The table lists surface energy and mean nearest-neighbour distance for 14 films that contain tungsten, all calculated with PET-OMAD-S in UPET 0.3.1.

| crystal | crystal structure | film | surface energy (J/m²) | mean nearest-neighbour distance (Å) |
|---|---|---|---|---|
| TaW2(100) | Fmmm | 4.8 Å | 3.8 | 2.63 |
| WMo(010) | Pmm2 | 11.1 Å | 3.3 | 2.66 |
| WN(10-10) | wurtzite | 5.1 Å | 1.3 | 1.93 |
| WAs(110) | I4_1md | 4.7 Å | 1.2 | 2.56 |
| TiWC2(10-10) | R-3m | 5.3 Å | 3.5 | 2.00 |
| VWSi4(010) | Cmmm | 11.7 Å | 2.5 | 2.52 |
| Ta3WMo2(010) | Amm2 | 4.8 Å | 3.3 | 2.56 |
| W4Mo3(110) | I4/mmm | 8.9 Å | 3.3 | 2.65 |
| WSiC2(11-20) | R3m | 7.8 Å | 2.2 | 1.88 |
| WGeSn(100) | C2/m | 17.3 Å | 1.1 | 2.72 |
| TiW(010) | Cmmm | 9.1 Å | 2.4 | 2.66 |
| TaWO4(100) | Cmmm | 10.5 Å | 1.5 | 1.96 |
| TaWN2(11-20) | P-6m2 | 7.2 Å | 2.5 | 2.11 |
| WP(11-20) | WC type | 6.4 Å | 2.5 | 2.41 |

The mean nearest-neighbour distance ranged from 1.88 Å for WSiC2(11-20) to 2.72 Å for WGeSn(100). Across these crystals, the mean nearest-neighbour distance showed no clear dependence on the surface energy.